# Point defects in crystals that contain thallium: computed density of states near the Fermi level, change in volume per atom and distance to the site's neighbours

Below you will find density of states near the Fermi level, change in volume per atom and distance to the site's neighbours of 7 point defects in crystals that contain thallium. The numbers come from PBEsol calculations run in GPAW.

```
crystal   crystal structure                      defect  DOS within 0.4 eV of the Fermi level (states/eV per atom)  change in volume (%)  mean distance to neighbours (Å)
LiTlGe               P6_3mc                      25% Sn                                                       0.29                   0.5                           3.0549
NaTl                  Fd-3m                      25% In                                                       0.30                  −1.7                           3.2029
Hf2TlC             P6_3/mmc                     12.5% S                                                       0.31                   1.7                           2.4162
Li6Tl5Cd               P3m1                    16.7% Al                                                       0.33                   1.0                           2.9785
Li5Tl2                 R-3m  Ag-doped, cell of 28 atoms                                                       0.35                  −1.4                           3.0266
InTl                   R-3m                      25% Cd                                                       0.43                  −3.3                           3.3175
Lu2TlAg             Heusler                      25% Au                                                       0.70                  −0.2                           3.0864
```

The distance to the site's neighbours is largest for InTl with 25% Cd, at 3.3175 Å, and smallest for Hf2TlC with 12.5% S, at 2.4162 Å. In most cases a larger change in volume per atom goes along with a smaller distance to the site's neighbours. Compare LiTlGe with 25% Sn with Ag-doped Li5Tl2: LiTlGe with 25% Sn has the larger change in volume per atom, 0.5 % against −1.4 %, and still its distance to the site's neighbours is larger, 3.0549 Å against 3.0266 Å.